Films that contain phosphorus: ionisation energy and band gap

For 11 films that contain phosphorus, VASP calculations at the PBEsol level give the ionisation energy and band gap shown below.

```
crystal	crystal structure	film	ionisation energy (eV)	band gap (eV)
InBAsP(100)	Pmn2_1	7.4 Å	5.226	1.086
Al2GaP3(100)	I-4m2	3.9 Å	5.883	2.096
AlGa2As2P(010)	Cm	4.0 Å	5.480	1.707
In5Sb3P2(110)	–	12 Å, P at the surface	4.745	0.312
Ca4P2O(100)	I4/mmm	8.9 Å	2.941	0.873
Al3In2AsP4(11-20)	R3m	4.0 Å	5.723	1.954
AlIn4AsP4(11-20)	R3m	8.3 Å	5.286	1.266
AlInSbP(11-20)	R3m	8.5 Å	5.080	0.995
Al4GaP5(100)	Imm2	3.9 Å	5.950	2.123
Al2In2PN3(010)	Cm	3.5 Å	5.751	1.989
AlGaIn2P4(010)	Cm	6.0 Å	5.568	1.073
```

Crystals with a larger band gap mostly have a higher ionisation energy as well. Compare AlIn4AsP4(11-20) with AlGaIn2P4(010). With 1.266 eV, AlIn4AsP4(11-20) has the larger band gap (against 1.073 eV), yet its ionisation energy of 5.286 eV is lower than the 5.568 eV of AlGaIn2P4(010). The 8 crystals that contain aluminium have a mean ionisation energy of 5.590 eV. The others average 4.304 eV. Of all entries, Al4GaP5(100) has the highest ionisation energy (5.950 eV) and Ca4P2O(100) the lowest (2.941 eV).